Below are the density of states near the Fermi level and substitution energy of 11 vanadium-doped crystals. The calculations used PBEsol as implemented in Quantum ESPRESSO.

| crystal | crystal structure | defect | DOS within 0.4 eV of the Fermi level (states/eV per atom) | substitution energy (eV) |
|---|---|---|---|---|
| W | bcc | V-doped, cell of 32 atoms | 0.45 | −0.44 |
| Ru | fcc | V-doped, cell of 27 atoms | 1.08 | −0.40 |
| AlRu | CsCl type | V-doped, cell of 32 atoms | 0.68 | −0.04 |
| Ta3Fe | Fm-3m | V-doped, cell of 32 atoms | 0.81 | 0.20 |
| NbN | WC type | V-doped, cell of 36 atoms | 0.14 | 0.34 |
| TiNbAl6 | Cmmm | V-doped, cell of 32 atoms | 0.34 | 0.63 |
| NbC | rock salt | V-doped, cell of 32 atoms | 0.38 | 0.63 |
| Sr2TiMnO6 | P4/mmm | V-doped, cell of 40 atoms | 0.07 | 1.26 |
| HfTiN2 | P4/mmm | V-doped, cell of 32 atoms | 0.39 | 1.54 |
| ZrHfN2 | P-6m2 | V-doped, cell of 36 atoms | 0.28 | 2.20 |
| ScTaN2 | P6_3/mmc | V-doped, cell of 32 atoms | 0.14 | 2.92 |

The density of states near the Fermi level is highest for V-doped Ru, at 1.08 states/eV per atom, and lowest for V-doped Sr2TiMnO6, at 0.07 states/eV per atom. The substitution energy and the density of states near the Fermi level tend to move in opposite directions: a higher substitution energy usually comes with a lower density of states near the Fermi level.

V-doped HfTiN2 and V-doped NbN go against this tendency. V-doped HfTiN2 has the higher substitution energy (1.54 eV against 0.34 eV), yet its density of states near the Fermi level is higher: 0.39 states/eV per atom against 0.14 states/eV per atom. V-doped Ta3Fe is another exception: it has the higher substitution energy (0.20 eV against −0.44 eV for V-doped W), yet its density of states near the Fermi level is higher (0.81 states/eV per atom against 0.45 states/eV per atom). The 4 crystals that contain nitrogen have a mean density of states near the Fermi level of 0.24 states/eV per atom, the others a mean of 0.54 states/eV per atom.

Each defect is neutral, and its energy is taken relative to the pure elements, with which atoms are exchanged.